**Calculated elastic constant C11 and shear modulus: crystals that contain zirconium**

Here 8 crystals that contain zirconium are listed with elastic constant C11 and shear modulus. These values were calculated in MACE 0.3.16 with MACE-MPA-0.

```
crystal       structure  C11 (GPa)  shear modulus (GPa)
ZrTiC2           P4/mmm      462.9                172.5
Zr5CN4             I4/m      463.0                149.6
Zr3HfN4          I4/mmm      493.4                126.4
Zr3HfN4           Pm-3m      493.6                125.0
ZrTaN2              P-6      347.6                 92.0
Ba3ZrNb2O9       P4/mmm      287.8                 75.6
ZrNbPb2O6          P4/m      194.2                 49.5
ZrCo2       cubic Laves      215.4                 44.4
```

At 493.6 GPa, Zr3HfN4 (Pm-3m) has the highest elastic constant C11 in the table. At the other end stands ZrNbPb2O6, with 194.2 GPa. The elastic constant C11 and the shear modulus tend to rise together in this table.

One exception is Zr3HfN4 (Pm-3m). Its elastic constant C11 of 493.6 GPa exceeds the 462.9 GPa of ZrTiC2. Its shear modulus, 125.0 GPa, is nevertheless lower than the 172.5 GPa of ZrTiC2. The 4 crystals that contain nitrogen have a mean elastic constant C11 of 449.4 GPa. For the others the mean is 290.1 GPa.